### Copper interstitials and their calculated gap between filled and empty levels, maximum shift of a host atom and maximum atomic spin moment

We list 8 copper interstitials in the table below. Each row shows the gap between filled and empty levels, maximum shift of a host atom and maximum atomic spin moment of one crystal. These values were computed with PBE in Quantum ESPRESSO.

```
crystal      crystal structure                                                                    defect  gap between filled and empty levels (eV)  max. shift of a host atom (Å)  max. spin moment of an atom (μB)
Zr3HfO8                  I-42m                                         Cu interstitial, cell of 25 atoms                                     0.160                          0.269                               0.1
ScHF2                   P4/mmm                                         Cu interstitial, cell of 33 atoms                                     0.000                          0.563                               0.1
ZrHf3O8                  I-42m                                         Cu interstitial, cell of 25 atoms                                     0.351                          0.287                               0.1
BaWO4                   I4_1/a                                         Cu interstitial, cell of 25 atoms                                     0.000                          0.608                               0.1
Rb3NaMg4F12              Im-3m                                         Cu interstitial, cell of 41 atoms                                     0.450                          1.132                               0.2
BaBrCl                  P4/nmm                                         Cu interstitial, cell of 25 atoms                                     0.000                          0.134                               0.2
CaF2                    I4/mmm  Cu interstitial, +1% biaxial strain in the (001) plane, cell of 25 atoms                                     0.314                          0.097                               0.3
Zr2HfTiO8                  I-4                                         Cu interstitial, cell of 25 atoms                                     0.016                          0.267                               0.3
```

Knowing the gap between filled and empty levels of a crystal here says little about its maximum atomic spin moment.